## Computed formation energy, density and minimum optical phonon frequency for a set of crystals of space group Pm

The table below lists the formation energy, density and minimum optical phonon frequency of 6 crystals of space group Pm, calculated with PET-OMAD-S+D3(BJ) in UPET. The mean atomic mass is determined by the formula of each crystal and is therefore independent of the calculations.

```
crystal      formation energy (eV/atom)  density (g/cm³)  mean atomic mass (u)  min. optical phonon at Γ (cm⁻¹)
Mo4Te3Se2S3                      −0.666             7.28                    85                             26.4
HfSiGeN4                         −0.915             6.48                    48                           −185.2
ZrSiGeN4                         −0.869             4.80                    35                            −79.4
Si7PbC8                           0.015             4.72                    31                             79.5
HfSi5N8                          −1.268             4.54                    31                             48.9
TiSiGeN4                         −0.933             4.10                    29                             97.8
```

In the majority of cases, the crystals of higher mean atomic mass are those of lower minimum optical phonon frequency. Mo4Te3Se2S3 and HfSiGeN4 go against this tendency. Mo4Te3Se2S3 has the higher mean atomic mass of the two (85 u against 48 u). Yet its minimum optical phonon frequency is higher: 26.4 cm⁻¹ against −185.2 cm⁻¹. As is customary, the table reports imaginary phonon frequencies as negative values. A structure with one or more of these is not stable in the form given. Calculations of this kind do not establish whether all of these crystals can be made, and some of them exist only on paper.